# Computed elastic constant C33 and bulk modulus across crystals of space group R-3m

For this exercise we computed the elastic constant C33 and bulk modulus of 19 crystals of space group R-3m with PET-MAD-S 1.6, using UPET 0.3.1, and collected the results in the following table.

```
crystal     C33 (GPa)  bulk modulus (GPa)
YAgS2              98                82.7
MgPb3S4           100                60.2
HfTiH4            193               127.4
ScTiH4            206               108.2
MgAl              110                53.8
BaSr4Al9           86                43.5
Sc4Te2Se          103                69.0
AlGa4N5           571               251.2
LiYS2              78                50.4
La2PN             144                94.8
TiSn3S8            96                46.9
Ta3NbC4           355               244.2
MgAl7             134                76.8
Sr4CdHgGe2         69                34.2
Ta3WC4            407               278.0
HfTaV4            193               135.3
Hf3MoC4           417               246.0
Ti4NbN5           395               257.5
CdSn3S4            88                60.5
```

On the whole, the elastic constant C33 rises along with the bulk modulus: where the bulk modulus is higher, the elastic constant C33 is usually higher too. Contrary to this tendency, YAgS2 has a higher bulk modulus than MgAl (82.7 GPa against 53.8 GPa), while its elastic constant C33 is lower (98 GPa against 110 GPa). The 3 crystals that contain carbon have a mean bulk modulus of 256.1 GPa, while the others average 97.0 GPa.